The table below has 12 germanium vacancies in it. The columns are outward shift of the neighbours, defect formation energy and maximum shift of a host atom. None of it is measured. It all comes from PET-OMat-S runs in UPET 0.3.1.

\begin{tabular}{lrrrrr}
\hline
crystal & crystal structure & defect & mean outward shift of neighbours (Å) & defect formation energy (eV) & max. shift of a host atom (Å) \\
\hline
SiGe3O8 & P2/m & Ge vacancy (site 2 of 2), cell of 47 atoms & 0.05 & 11.084 & 0.082 \\
GeSb2Te4 & R-3m & Ge vacancy, cell of 27 atoms & -0.01 & 0.454 & 0.160 \\
Si2Ge3Sn & Cm & Ge vacancy (site 4 of 4), cell of 35 atoms & -0.20 & 3.348 & 0.268 \\
SiGe15 & P3m1 & Ge vacancy (site 6 of 15), cell of 47 atoms & -0.28 & 2.652 & 0.282 \\
MgZnSiGeO6 & R3 & Ge vacancy, cell of 39 atoms & 0.22 & 9.474 & 0.372 \\
SiGe3 & P3m1 & Ge vacancy (next to 3 Ge and 1 Si), cell of 35 atoms & -0.32 & 2.618 & 0.375 \\
Ge7C & P3m1 & Ge vacancy (site 3 of 7), cell of 31 atoms & -0.34 & 2.203 & 0.377 \\
SiGe & Pmma & Ge vacancy, cell of 31 atoms & -0.34 & 3.005 & 0.429 \\
SiGe11 & Cm & Ge vacancy (site 5 of 11), cell of 23 atoms & -0.14 & 2.867 & 0.454 \\
Si5Ge3 & Cmm2 & Ge vacancy (next to 1 Ge and 3 Si), cell of 31 atoms & -0.37 & 3.224 & 0.523 \\
GeAsSe & – & Ge vacancy (site 1 of 2), sheet, cell of 23 atoms & -0.58 & 2.087 & 1.015 \\
SiGe2 & C2/m & Ge vacancy (site 3 of 4), cell of 35 atoms & -0.60 & 2.517 & 2.196 \\
\hline
\end{tabular}

- The maximum shift of a host atom runs from 0.082 Å for the Ge vacancy in SiGe3O8 up to 2.196 Å for the Ge vacancy in SiGe2.
- Put the maximum shift of a host atom next to the outward shift of the neighbours. Mostly, when one goes up, the other goes down.
- But look at the Ge vacancy in SiGe11 and the Ge vacancy in SiGe3. The Ge vacancy in SiGe11 has the larger maximum shift of a host atom, 0.454 Å against 0.375 Å. Yet its outward shift of the neighbours is larger: -0.14 Å against -0.32 Å.
- Put the Ge vacancy in MgZnSiGeO6 and the Ge vacancy in GeSb2Te4 side by side as well. Maximum shift of a host atom: 0.372 Å for the Ge vacancy in MgZnSiGeO6, 0.160 Å for the Ge vacancy in GeSb2Te4. So the Ge vacancy in MgZnSiGeO6 is the one with the larger maximum shift of a host atom. Outward shift of the neighbours: 0.22 Å for the Ge vacancy in MgZnSiGeO6, -0.01 Å for the Ge vacancy in GeSb2Te4. Here the outward shift of the neighbours of the Ge vacancy in MgZnSiGeO6 is the larger one.
- The Ge vacancy in MgZnSiGeO6 and the Ge vacancy in Ge7C have nearly equal maximum shifts of a host atom, 0.372 Å and 0.377 Å. Their outward shifts of the neighbours differ clearly, 0.22 Å and -0.34 Å.

These are neutral defects. Any atom added or removed comes from or goes to the pure element.